# Density and lattice parameter a for a set of crystals of space group Imm2 that contain tin

We consider here 8 crystals of space group Imm2 that contain tin, whose density and lattice parameter a were computed with rev-vdW-DF2 in CP2K 2026.2 and are listed in the table that follows. The column giving the mean atomic mass is derived from the formula, not from the calculations.

<table>
<tr><th>crystal</th><th>density (g/cm³)</th><th>a (Å)</th><th>mean atomic mass (u)</th></tr>
<tr><td>Nb3SnS8</td><td>4.4</td><td>3.42</td><td>54.49</td></tr>
<tr><td>Ge5Sn</td><td>5.1</td><td>4.19</td><td>80.31</td></tr>
<tr><td>La2AlPtSn2</td><td>7.5</td><td>4.45</td><td>122.88</td></tr>
<tr><td>Zr3SnS8</td><td>4.0</td><td>3.59</td><td>54.07</td></tr>
<tr><td>W3SnS8</td><td>6.6</td><td>3.26</td><td>77.23</td></tr>
<tr><td>Si2Sn</td><td>3.8</td><td>4.14</td><td>58.29</td></tr>
<tr><td>Si2SnC3</td><td>4.0</td><td>2.82</td><td>35.15</td></tr>
<tr><td>Mo3SnS8</td><td>4.8</td><td>3.26</td><td>55.25</td></tr>
</table>

On the whole, crystals with a higher mean atomic mass also have a larger lattice parameter a, though the tendency is not without exceptions. The tendency does not hold for W3SnS8 and Zr3SnS8. Although the mean atomic mass of W3SnS8 is higher (77.23 u as against 54.07 u), its lattice parameter a of 3.26 Å is smaller than the 3.59 Å of Zr3SnS8. The lattice parameter a ranges from 2.82 Å for Si2SnC3 to 4.45 Å for La2AlPtSn2. The 4 crystals that contain sulfur have a mean lattice parameter a of 3.38 Å, the remainder one of 3.90 Å.